**Computed values of substitution energy and distance to the site's neighbours for point defects in crystals that contain carbon**

In the table I have put together the substitution energy and distance to the site's neighbours of 17 point defects in crystals that contain carbon. I calculated every value myself in VASP at the r2SCAN level.

```
crystal,crystal structure,defect,substitution energy (eV),mean distance to neighbours (Å)
Hf4BC3,Pm-3m,"O-doped, cell of 32 atoms",-5.9,2.34
Si2GeC,Pmm2,"O-doped, cell of 32 atoms",-3.4,2.35
TiNbC2,R-3m,"N-doped, cell of 28 atoms",-1.5,2.22
LaC2,I4/mmm,"N-doped, cell of 24 atoms",-1.3,1.27
Si2Ge2SnC,P3m1,"N-doped, cell of 24 atoms",-0.6,1.81
Cr2AlC,P6_3/mmc,"Ga-doped, cell of 32 atoms",0.2,2.73
TaVC,P-3m1,"Zr-doped, cell of 24 atoms",0.3,2.23
Ti3CN2,P-3m1,"Zr-doped, cell of 24 atoms",0.3,2.19
Nb2C,Pnma,"P-doped, cell of 24 atoms",1.0,2.35
SnC,R-3m,"Sb-doped, cell of 28 atoms",1.2,2.23
ZrTi2C3,P-3m1,"B-doped, cell of 24 atoms",1.4,2.29
TiSiC2,P3m1,"P-doped, cell of 48 atoms",1.4,2.30
HfTaC2,R-3m,"W-doped, cell of 28 atoms",1.7,2.23
GeC,R3m,"Sb-doped, cell of 30 atoms",3.5,2.12
Ti8CN3,P-4m2,"B-doped, cell of 24 atoms",3.8,2.14
Zr2Hf2CN3,P3m1,"Sn-doped, cell of 32 atoms",6.7,2.33
VRuCN,P3m1,"Sb-doped, cell of 32 atoms",7.4,2.17
```

I could not find any clear relation between the distance to the site's neighbours and the substitution energy in this table. Here the defects carry no charge, and their energies assume that atoms are exchanged with the pure elements.